Calculated formation energy and volume per atom for crystals that contain sulfur

We ran PBE+D3(BJ) calculations in ABINIT 10.8.3 on 9 crystals that contain sulfur, and what you see in the table are the resulting formation energy and volume per atom.

| crystal | structure | formation energy (eV/atom) | volume per atom (Å³) |
|---|---|---|---|
| Al4Te2SeS | P3m1 | -0.481 | 26.56 |
| Ga2SeS | P-6m2 | -0.637 | 23.03 |
| SnSeS | I2_12_12_1 | -0.350 | 28.30 |
| GaS | zinc blende | -0.265 | 24.74 |
| In4TeSe2S | P3m1 | -0.434 | 29.96 |
| Sn2SeS3 | P3m1 | -0.477 | 23.36 |
| GaS | R-3m | -0.729 | 21.59 |
| GaS | P6_3mc | -0.731 | 21.54 |
| SiS2 | Ibam | -0.744 | 23.80 |

So formation energy and volume per atom tend to rise together, and a higher formation energy generally means a larger volume per atom. Not every crystal fits, though. Ga2SeS has a formation energy of -0.637 eV/atom against -0.744 eV/atom for SiS2, but its volume per atom, at 23.03 Å³, is smaller than the 23.80 Å³ of SiS2. For the volume per atom, the 4 crystals that contain gallium give a mean of 22.73 Å³, and all the others a mean of 26.40 Å³.